For 16 films that contain indium the band gap and mean nearest-neighbour distance were computed with PBEsol, using VASP, and the results are listed below.

```
crystal,crystal structure,film,band gap (eV),mean nearest-neighbour distance (Å)
In5Bi2Sb3(100),–,"14 Å, Bi at the surface",0.00,3.010
In2AsP(11-20),–,"10 Å, In at the surface",0.00,2.688
InNiAg(11-20),P3m1,6.6 Å,0.00,2.643
InAgCl2(001),–,"9 Å, Ag at the surface",1.99,2.626
Ca2In(010),Pnma,8.0 Å,0.00,3.198
In3As2P(100),Imm2,6.4 Å,0.42,2.571
Ga2In2Sb3P(11-20),–,"9 Å, P at the surface",1.07,2.541
Ti3AlGaIn(100),–,"8 Å, In at the surface",0.00,2.747
Al2Ga2In2Sb3As3(100),–,"8 Å, Sb at the surface",0.30,2.518
GaIn2Sb3(11-20),P3m1,4.5 Å,1.01,2.701
LiIn4Au(110),–,"9 Å, Li at the surface",0.00,2.860
ScInN2(11-20),–,"7 Å, Sc at the surface",1.36,2.049
InAg9Sb2(10-10),–,"8 Å, Sb at the surface",0.00,2.812
Al3In2AsP4(11-20),R3m,6.0 Å,0.54,2.388
InBi(10-10),NiAs type,14.4 Å,0.00,3.111
GaInBi2(001),P-4m2,9.6 Å,0.00,2.976
```

Crystals with a larger mean nearest-neighbour distance tend to have a smaller band gap, though this is a tendency rather than a strict rule. The trend does not hold everywhere. InAgCl2(001) has a larger mean nearest-neighbour distance than Al3In2AsP4(11-20) (2.626 Å vs. 2.388 Å), and still its band gap (1.99 eV) is larger than that of Al3In2AsP4(11-20) (0.54 eV). GaIn2Sb3(11-20) and Al2Ga2In2Sb3As3(100) are another exception: GaIn2Sb3(11-20) has the larger mean nearest-neighbour distance of the two (2.701 Å against 2.518 Å), yet its band gap is larger, at 1.01 eV compared with 0.30 eV for Al2Ga2In2Sb3As3(100). With mean nearest-neighbour distances of 2.643 Å and 2.626 Å, InNiAg(11-20) and InAgCl2(001) are very close in mean nearest-neighbour distance. Their band gaps, 0.00 eV and 1.99 eV, are not.